**Crystals of space group P4/mmm that contain carbon: computed density, lattice parameter c and density of states at the Fermi level**

I calculated the density, lattice parameter c and density of states at the Fermi level of 7 crystals of space group P4/mmm that contain carbon with r2SCAN in the unnamed code. The results are in the table.

| crystal | density (g/cm³) | c (Å) | DOS at the Fermi level (states/eV per atom) |
|---|---|---|---|
| Ti2Fe4SnC | 8.04 | 5.7832 | 0.1 |
| ZrHfC2 | 9.54 | 4.6761 | 0.1 |
| Zr2CN | 6.89 | 4.6489 | 0.2 |
| ZrTaC2 | 10.27 | 4.5676 | 0.3 |
| ZrWC2 | 10.80 | 4.4790 | 0.4 |
| ZrVC2 | 6.22 | 4.4104 | 0.5 |
| Ti2CN | 5.17 | 4.2791 | 0.3 |

The lattice parameter c and the density of states at the Fermi level mostly run opposite: where the lattice parameter c is larger, the density of states at the Fermi level tends to be lower. Not every pair follows the tendency. ZrWC2 has a larger lattice parameter c than Ti2CN (4.4790 Å against 4.2791 Å), yet its density of states at the Fermi level of 0.4 states/eV per atom is higher than the 0.3 states/eV per atom of Ti2CN.